Calculated band gap, electron affinity and ionisation energy of films with (001) faces

Below are the band gap, electron affinity and ionisation energy of 15 films with (001) faces. All values come from LDA calculations run in CP2K 2026.2. As input, the calculations used structures previously relaxed with PBE.

| crystal | crystal structure | film | band gap (eV) | electron affinity (eV) | ionisation energy (eV) |
|---|---|---|---|---|---|
| TiO2(001) | P2_1/c | 10.0 Å | 2.6 | 5.3 | 7.9 |
| ScGaO3(001) | C2/m | 17.6 Å | 2.3 | 4.6 | 6.9 |
| MgTi2O5(001) | Cmcm | 15.2 Å | 2.0 | 4.4 | 6.4 |
| NaVO3(001) | C2/c | 11.2 Å | 2.8 | 4.3 | 7.2 |
| CaZnF4(001) | I4_1/a | 11.2 Å | 4.7 | 4.0 | 8.7 |
| MgSiO3(001) | C2/m | 22.2 Å | 2.4 | 4.0 | 6.4 |
| MgZnO2(001) | I4_1/amd | 4.3 Å | 1.1 | 3.9 | 5.0 |
| Si(001) | Ia-3 | 10.0 Å, H-capped | 0.4 | 3.8 | 4.2 |
| Si2Ge(001) | C2/m | 22.5 Å, H-capped | 0.5 | 3.6 | 4.2 |
| SiGe6(001) | C2/m | 9.2 Å, H-capped | 0.8 | 3.4 | 4.2 |
| ZrO2(001) | I4_1/amd | 13.5 Å | 2.9 | 3.4 | 6.3 |
| Sc4InN5(001) | I4/m | 9.1 Å | 1.1 | 3.3 | 4.4 |
| Sc2AlN3(001) | Immm | 13.9 Å | 0.6 | 3.1 | 3.7 |
| Na2SO4(001) | Fddd | 6.2 Å | 4.3 | 2.8 | 7.2 |
| ScAlO3(001) | C2/m | 12.8 Å | 3.7 | 2.8 | 6.5 |

In general, the ionisation energy is higher where the band gap is larger, with some exceptions. Against this trend, ZrO2(001) has a larger band gap than ScGaO3(001) (2.9 eV and 2.3 eV), but its ionisation energy of 6.3 eV is lower than the 6.9 eV of ScGaO3(001). In the comparison of ScAlO3(001) with TiO2(001), we found a further exception. Here ScAlO3(001) has the larger band gap (3.7 eV versus 2.6 eV for TiO2(001)), and still its ionisation energy is lower (6.5 eV versus 7.9 eV). At 8.7 eV, the ionisation energy of CaZnF4(001) is the highest in the set, while Sc2AlN3(001) comes lowest with 3.7 eV.